**Films that contain sulfur: calculated band gap, ionisation energy and electron affinity**

For 8 films that contain sulfur, the band gap, ionisation energy and electron affinity were calculated with HSE06 using the unnamed plane-wave code, and the values are given below. Before the values were calculated, the structures were relaxed with r2SCAN.

| crystal | crystal structure | film | band gap (eV) | ionisation energy (eV) | electron affinity (eV) |
|---|---|---|---|---|---|
| KYS2(11-20) | R-3m | 8.1 Å | 3.50 | 5.3 | 1.8 |
| CsCrS2(11-20) | R-3m | 7.3 Å | 1.55 | 3.8 | 2.2 |
| Hg3TeS2(11-20) | P3m1 | 6.6 Å | 1.55 | 5.8 | 4.3 |
| In4CdSb4S(11-20) | R3m | 9.1 Å | 1.47 | 5.1 | 3.6 |
| Cu2GeTeS2(100) | Imm2 | 7.8 Å | 1.16 | 5.6 | 4.4 |
| HgGeS(11-20) | P3m1 | 8.9 Å | 1.06 | 5.3 | 4.3 |
| CuSbS2(100) | Pnma | 9.0 Å | 1.05 | 5.6 | 4.6 |
| Cu2GeS3(010) | Imm2 | 16.5 Å | 0.71 | 5.3 | 4.6 |

The largest band gap in the table is found for KYS2(11-20) (3.50 eV), the smallest for Cu2GeS3(010) (0.71 eV). Where the electron affinity is larger, the band gap is mostly smaller. This tendency is not followed by Hg3TeS2(11-20) and In4CdSb4S(11-20). Although Hg3TeS2(11-20) has the larger electron affinity (4.3 eV, compared with 3.6 eV for In4CdSb4S(11-20)), its band gap of 1.55 eV is larger than the 1.47 eV of In4CdSb4S(11-20). A mean band gap of 0.97 eV is found for the 3 crystals that contain copper, compared with 1.83 eV for the rest.